Results for films that contain arsenic: density of states near the Fermi level, mean nearest-neighbour distance, surface energy and work function

The table below lists the density of states near the Fermi level, mean nearest-neighbour distance, surface energy and work function of 13 films that contain arsenic, calculated with LDA in VASP.

\begin{tabular}{lrrrrrr}
\hline
crystal & crystal structure & film & DOS within 0.2 eV of the Fermi level (states/eV per atom) & mean nearest-neighbour distance (Å) & surface energy (J/m²) & work function (eV) \\
\hline
SbAs(11-20) & R3m & 4.0 Å & 0.29 & 2.68 & 0.45 & 4.6 \\
GaInSbAs(11-20) & R3m & 6.4 Å & 0.09 & 2.55 & 0.53 & 5.0 \\
YAs(001) & rock salt & 17.5 Å & 0.11 & 2.82 & 0.85 & 4.4 \\
Al2GaAsN2(100) & I-4m2 & 10.1 Å & 0.12 & 1.97 & 0.93 & 3.9 \\
Cu3PdAs2(001) & P-4m2 & 11.8 Å & 0.45 & 2.51 & 0.97 & 4.9 \\
PdAs2(001) & Pa-3 & 8.9 Å & 0.44 & 2.42 & 1.08 & 5.1 \\
InPd2As(100) & Pmn2\_1 & 3.5 Å & 0.66 & 2.48 & 1.09 & 4.5 \\
InPt2As(100) & Pmn2\_1 & 7.4 Å & 0.38 & 2.50 & 1.29 & 4.9 \\
RbKRe4As4(010) & C2/m & 7.9 Å & 0.76 & 2.63 & 1.52 & 4.4 \\
ZrAs2(010) & Pnma & 5.5 Å & 0.49 & 2.67 & 1.56 & 4.7 \\
AlCoNiAs(010) & Pmc2\_1 & 5.7 Å & 0.68 & 2.27 & 2.42 & 4.7 \\
Nb2AsP(010) & Imm2 & 6.8 Å & 0.63 & 2.48 & 2.80 & 4.8 \\
TaNbAsP(100) & Imm2 & 10.0 Å & 0.56 & 2.48 & 2.83 & 4.9 \\
\hline
\end{tabular}

The highest density of states near the Fermi level in the table belongs to RbKRe4As4(010), at 0.76 states/eV per atom, and the lowest to GaInSbAs(11-20), at 0.09 states/eV per atom. On the whole, the density of states near the Fermi level tends to rise with the surface energy. Compare TaNbAsP(100) with RbKRe4As4(010): the former has the higher surface energy, at 2.83 J/m² against 1.52 J/m², but its density of states near the Fermi level of 0.56 states/eV per atom is lower than the 0.76 states/eV per atom of RbKRe4As4(010).